Table of surface energy and work function for films that contain arsenic

The table lists the surface energy and work function of 17 films that contain arsenic, calculated with PBEsol in the unnamed code.

```
crystal           crystal structure    film  surface energy (J/m²)  work function (eV)
Hf4BiAsP2(11-20)              P-6m2   9.3 Å                   1.80               4.033
BaCo2As2(101)                I4/mmm   3.7 Å                   1.14               4.251
TiAs(11-20)                P6_3/mmc   7.2 Å                   1.58               4.412
Ta2As3P(010)                     Cm   6.7 Å                   1.92               4.638
LaMnAs(100)                  P4/nmm   6.0 Å                   1.11               2.708
LiMgAs(100)                  P4/nmm   9.8 Å                   0.91               3.765
SrNiAgAs2(100)                I-4m2   8.5 Å                   0.79               3.855
GaAl3As4(11-20)               P-3m1   3.7 Å                   0.36               5.530
Ga2SbAs(11-20)                  R3m   6.2 Å                   0.60               4.782
Sc6As2S(010)                   C2/m   7.4 Å                   1.49               3.333
FeAs2(100)                     Pnnm   5.2 Å                   1.36               5.003
Ta2Mo2AsP3(010)                  Cm   5.0 Å                   2.74               4.620
GaNiPdAs(010)                Pmn2_1  16.9 Å                   1.50               4.902
ZrPd7As2(100)                I4/mmm   8.1 Å                   1.45               4.583
Al2CuAsSe2(100)               I-4m2   7.9 Å                   0.59               4.503
HfTiGa2As2(100)                  C2   6.7 Å                   1.45               4.316
EuMnCoAs2(100)                I-4m2   5.9 Å                   1.54               3.792
```

In this table, the surface energy and the work function show no clear connection.